Band gaps of crystals that contain oxygen

Using SCAN in VASP, we calculated the band gaps of 16 crystals that contain oxygen, and the results are listed below. The structures used here had been relaxed beforehand with a different method, PBE. The column for mean atomic mass is taken from the formula of each crystal, not from the calculations. These results do not show which of the crystals can be made, and some of them have only ever existed on paper.

```
crystal,band gap (eV),mean atomic mass (u)
Mg4CdO5 (Immm),2.77,29.0
NbAsO4 (Pnna),2.78,38.6
Ni2SO (R-3m),1.25,41.4
CaRhSO2 (P4/mmm),0.00,41.4
Cu2GeO2 (C2/c),1.40,46.3
GeSn3O8 (P2/m),1.18,46.4
Zr3HfO8 (P-4m2),4.65,48.3
Ba2NbPO6 (P4/mmm),0.00,49.5
Hf2SiSnO8 (Immm),2.52,52.6
BaTi2PbO6 (Fm-3m),2.16,53.6
TiIr2RuO8 (Cmm2),0.00,55.1
La3ScO6 (R-3),4.46,55.8
Sr2HfSnO6 (P4/mmm),2.94,56.8
In6IrSi2O8 (Fm-3m),0.00,62.7
MgCd2PbO4 (Amm2),1.19,65.0
InSbTe2O2 (Cmmm),0.00,87.3
```

No clear pattern connects mean atomic mass with band gap across the table. Of the crystals listed, 3 contain hafnium. Their mean band gap is 3.37 eV, while the others have a mean of 1.32 eV.